### Comparing crystals that contain potassium by band gaps

Using PBE in ABINIT 10.8.3, we calculated the band gaps of 15 crystals that contain potassium, and the results are collected in the table below. The structures used here come from an earlier relaxation with PBEsol, a different method from the one used for the values. Unlike the other columns, the mean atomic mass was not calculated but simply read off the chemical formula.

| crystal | structure | mean atomic mass (u) | band gap (eV) |
|---|---|---|---|
| RbK5I6 | C2/m | 86.86 | 4.007 |
| K3Bi | Fm-3m | 81.57 | 0.296 |
| KHf2BiO6 | Pmm2 | 70.11 | 3.413 |
| KLuS2 | R-3m | 69.55 | 2.233 |
| RbKSn2O3 | R-3m | 58.57 | 1.004 |
| K3BiO3 | P2_13 | 53.47 | 3.353 |
| K2TlAgF6 | Fm-3m | 50.44 | 0.287 |
| K3As | P6_3/mmc | 48.05 | 0.179 |
| K2SnCl6 | P2_1/c | 45.51 | 2.849 |
| K2TaNbO6 | P4/mmm | 44.80 | 1.647 |
| KTi2BiO6 | P4/mmm | 43.98 | 1.895 |
| RbK5Cl6 | C2/m | 41.14 | 5.258 |
| K2GaAgF6 | Fm-3m | 36.98 | 2.088 |
| KF | rock salt | 29.05 | 6.274 |
| KAlO2 | Fd-3m | 24.52 | 3.029 |

Of all the crystals here, KF has the largest band gap, at 6.274 eV, and K3As the smallest band gap, at 0.179 eV. There is no obvious pattern linking the band gap to the mean atomic mass in this set.

As a rule, PBE gives band gaps that are smaller than the measured ones.